We report calculated density of states near the Fermi level and maximum atomic spin moment for 10 crystals of two elements. Calculations used PBE in VASP.

| crystal | structure | DOS within 0.2 eV of the Fermi level (states/eV per atom) | max. spin moment of an atom (μB) |
|---|---|---|---|
| NiCu | C2/m | 1.1 | 0.195 |
| AlCo | C2/m | 0.7 | 0.547 |
| MnSi | P2_13 | 0.6 | 1.045 |
| FeN | NiAs type | 0.6 | 1.576 |
| Co5Ru3 | Pmm2 | 1.2 | 1.603 |
| CoIr | Pm | 1.3 | 1.682 |
| Co3Cu | I4/mmm | 1.3 | 1.733 |
| Fe3Si | Pm-3n | 0.8 | 2.184 |
| Fe2Co | Cmme | 1.0 | 2.514 |
| MnPt3 | Cu3Au type | 0.8 | 3.807 |

Density of states near the Fermi level and maximum atomic spin moment show no systematic correlation here. Among the listed crystals, maximum atomic spin moment is largest for MnPt3 (3.807 μB) and smallest for NiCu (0.195 μB).